# Volume per atom, formation energy and maximum zone-centre phonon frequency without LO shift for a set of crystals of space group P3m1

PET-OMat-S calculations in UPET give the volume per atom, formation energy and maximum zone-centre phonon frequency without LO shift of the 18 crystals of space group P3m1 listed here.

| crystal | volume per atom (Å³) | formation energy (eV/atom) | max. phonon at Γ, no LO shift (cm⁻¹) |
|---|---|---|---|
| BaSrZnAs2 | 30.2 | -0.81 | 178.73 |
| Hg2PCl | 30.0 | -0.19 | 283.25 |
| Sr2PH | 29.9 | -0.81 | 735.72 |
| MgHgSe2 | 28.8 | -0.71 | 256.79 |
| Sn3TeSeS | 28.6 | -0.37 | 181.71 |
| Hg5PbS6 | 28.4 | -0.16 | 261.21 |
| MgHg2Se2S | 22.5 | -0.41 | 218.02 |
| TaNbP2 | 19.3 | -0.10 | 435.85 |
| TaNbW | 18.0 | 0.31 | 186.09 |
| Co5Ag6Au | 15.1 | 0.25 | 257.21 |
| Ga2BiN3 | 14.5 | 0.07 | 608.09 |
| CuPtIr | 14.1 | 0.03 | 234.06 |
| Zr3V3C4 | 13.3 | -0.45 | 623.92 |
| Sc4AlBN6 | 12.6 | -1.29 | 1180.89 |
| HfSi2C3 | 12.4 | -0.07 | 839.61 |
| TaWSi2C4 | 12.1 | 0.12 | 761.86 |
| Ti2Si3C5 | 11.6 | -0.17 | 819.71 |
| NbSi7C8 | 11.0 | -0.15 | 886.79 |

Maximum zone-centre phonon frequency without LO shift and volume per atom tend to move in opposite directions, a higher maximum zone-centre phonon frequency without LO shift mostly paired with a smaller volume per atom. One exception is Sr2PH. Its maximum zone-centre phonon frequency without LO shift is higher than that of CuPtIr, 735.72 cm⁻¹ against 234.06 cm⁻¹, but its volume per atom is larger, 29.9 Å³ against 14.1 Å³.